Below are calculated maximum lasting d-shell moment, Sommerfeld coefficient, quasiparticle mass enhancement and maximum instantaneous d-shell moment for 8 crystals that contain oxygen. The values come from PBEsol+DMFT calculations run in w2dynamics 1.1.5 on the bands of Quantum ESPRESSO 7.5. The structures used here come from an earlier relaxation with r2SCAN. DMFT describes the paramagnet at 600 K.

\begin{tabular}{lrrrrr}
\hline
crystal & structure & max. lasting moment of a d shell (μB) & Sommerfeld coefficient γ (mJ/(K²·mol of atoms)) & mass enhancement & max. instantaneous moment of a d shell (μB) \\
\hline
SrRuO3 & cubic perovskite & 1.067 & 7.686 & 2.264 & 1.785 \\
V4C3O & Cmmm & 0.099 & 1.452 & 1.244 & 1.758 \\
AlNi2Cu3O6 & C2/m & 1.667 & 5.056 & 1.872 & 1.776 \\
NbO2 & I4\_1/amd & 0.038 & 0.691 & 1.104 & 1.463 \\
VO2 & Pnma & 0.701 & 9.218 & 2.128 & 1.586 \\
SrPd2O6 & P-31m & 0.137 & 2.614 & 1.071 & 1.246 \\
VAu3O4 & I-42m & 0.025 & 0.552 & 1.004 & 1.521 \\
Ti2O & CdI2 type & 0.034 & 1.006 & 1.220 & 1.575 \\
\hline
\end{tabular}

Across the table, quasiparticle mass enhancement and maximum instantaneous d-shell moment largely rise together. NbO2 has a larger quasiparticle mass enhancement than VAu3O4, 1.104 against 1.004, but a smaller maximum instantaneous d-shell moment, 1.463 μB against 1.521 μB. This runs against the trend. SrRuO3 has the largest quasiparticle mass enhancement in the table (2.264), and VAu3O4 has the smallest quasiparticle mass enhancement (1.004).